For 7 crystals of space group P-4m2, the maximum zone-centre phonon frequency without LO shift, elastic constant C44, elastic constant C33 and elastic constant C12 were calculated with PET-OMAD-S, using UPET 0.3.1, and the results are collected in the following table. Whether all of these crystals can actually be made is not shown by calculations of this kind, and some exist only on paper.

| crystal | max. phonon at Γ, no LO shift (cm⁻¹) | C44 (GPa) | C33 (GPa) | C12 (GPa) |
|---|---|---|---|---|
| LuMgAlC2 | 643 | 70.5 | 301 | 92.34 |
| Ca6As2Br3Cl3 | 236 | 18.3 | 92 | 12.07 |
| HgCdTe2 | 146 | 17.2 | 47 | 24.04 |
| LiIn3As2Se2 | 344 | 22.4 | 49 | 19.58 |
| SiPb3 | 263 | 15.0 | 45 | 25.16 |
| Al3InP4 | 448 | 48.4 | 111 | 36.44 |
| CdHgS2 | 277 | 24.2 | 69 | 38.39 |

The highest maximum zone-centre phonon frequency without LO shift in the table is found for LuMgAlC2, at 643 cm⁻¹, and the lowest maximum zone-centre phonon frequency without LO shift for HgCdTe2, at 146 cm⁻¹. On the whole, a higher elastic constant C44 is accompanied by a higher maximum zone-centre phonon frequency without LO shift, though some exceptions occur. The trend does not hold for Ca6As2Br3Cl3 and SiPb3: although Ca6As2Br3Cl3 has the higher elastic constant C44 of the two (18.3 GPa against 15.0 GPa), its maximum zone-centre phonon frequency without LO shift of 236 cm⁻¹ is lower than the 263 cm⁻¹ of SiPb3.